On the formation energy and mean nearest-neighbour distance of crystals of space group C2/c

Using MACE with MACE-MPA-0, we computed formation energy and mean nearest-neighbour distance for 11 crystals of space group C2/c. The values follow. The mean atomic mass is not a calculated result but follows from the formula.

```json
[
  {"crystal": "TiSi2O6", "formation energy (eV/atom)": -3.0144, "mean nearest-neighbour distance (Å)": 1.658, "mean atomic mass (u)": 22.23},
  {"crystal": "HfSi2O6", "formation energy (eV/atom)": -3.2030, "mean nearest-neighbour distance (Å)": 1.673, "mean atomic mass (u)": 36.74},
  {"crystal": "ZrSi2O6", "formation energy (eV/atom)": -3.1369, "mean nearest-neighbour distance (Å)": 1.677, "mean atomic mass (u)": 27.04},
  {"crystal": "Al2Ge2O7", "formation energy (eV/atom)": -2.4318, "mean nearest-neighbour distance (Å)": 1.758, "mean atomic mass (u)": 28.29},
  {"crystal": "Cu2PbO2", "formation energy (eV/atom)": -0.8043, "mean nearest-neighbour distance (Å)": 1.956, "mean atomic mass (u)": 73.26},
  {"crystal": "TaNbAg2O6", "formation energy (eV/atom)": -2.0470, "mean nearest-neighbour distance (Å)": 2.072, "mean atomic mass (u)": 58.56},
  {"crystal": "AlGa2N3", "formation energy (eV/atom)": -0.4189, "mean nearest-neighbour distance (Å)": 2.075, "mean atomic mass (u)": 34.74},
  {"crystal": "Hf2CrN3", "formation energy (eV/atom)": -1.3307, "mean nearest-neighbour distance (Å)": 2.148, "mean atomic mass (u)": 75.17},
  {"crystal": "Ag2PbO2", "formation energy (eV/atom)": -0.6509, "mean nearest-neighbour distance (Å)": 2.159, "mean atomic mass (u)": 90.99},
  {"crystal": "Co2NiSi6", "formation energy (eV/atom)": -0.4693, "mean nearest-neighbour distance (Å)": 2.323, "mean atomic mass (u)": 38.34},
  {"crystal": "Cr2Cl5", "formation energy (eV/atom)": -1.0318, "mean nearest-neighbour distance (Å)": 2.376, "mean atomic mass (u)": 40.18}
]
```

- The largest mean nearest-neighbour distance belongs to Cr2Cl5 (2.376 Å), the smallest to TiSi2O6 (1.658 Å).
- Broadly, a crystal with a larger mean nearest-neighbour distance also has a higher formation energy.
- Compared with AlGa2N3, Cr2Cl5 has a larger mean nearest-neighbour distance (2.376 Å, 2.075 Å) and still a lower formation energy (−1.0318 eV/atom, −0.4189 eV/atom).
- Hf2CrN3 is another exception: its mean nearest-neighbour distance is larger than that of Cu2PbO2 (2.148 Å against 1.956 Å), yet its formation energy is lower (−1.3307 eV/atom against −0.8043 eV/atom).
- Similar mean nearest-neighbour distance, different formation energy: TaNbAg2O6 has 2.072 Å and −2.0470 eV/atom, AlGa2N3 has 2.075 Å and −0.4189 eV/atom.